Below are the transverse speed of sound and mean nearest-neighbour distance of 14 crystals that contain nitrogen. Every value was computed with PET-OMAD-S using UPET.

| crystal | structure | transverse speed of sound (km/s) | mean nearest-neighbour distance (Å) |
|---|---|---|---|
| Ca2MgC3N6 | C2/m | 3.078 | 1.51 |
| Al3Ga2B3N8 | Pm | 5.718 | 1.70 |
| Hf2GeN4 | Pm | 1.937 | 1.94 |
| Ta2VN3 | P-6m2 | 4.092 | 2.15 |
| Ti2Nb2C3N | I4/mmm | 4.981 | 2.16 |
| ZrHfMo4N6 | P312 | 4.277 | 2.18 |
| TaNb3N4 | Pmm2 | 4.331 | 2.19 |
| Ta3Mo3C5N | P2 | 3.970 | 2.19 |
| Hf5Nb3N8 | P2/m | 3.483 | 2.19 |
| GaInSbN | Pmm2 | 1.657 | 2.21 |
| Hf3CN2 | P2_1/m | 3.491 | 2.25 |
| Zr2HfN3 | Cm | 3.895 | 2.25 |
| ScN | NiAs type | 5.558 | 2.26 |
| Y2ScInN4 | Cm | 3.971 | 2.30 |

Al3Ga2B3N8 has the highest transverse speed of sound in the table, at 5.718 km/s, while GaInSbN has the lowest transverse speed of sound, at 1.657 km/s. There is no clear trend linking the transverse speed of sound to the mean nearest-neighbour distance in this set.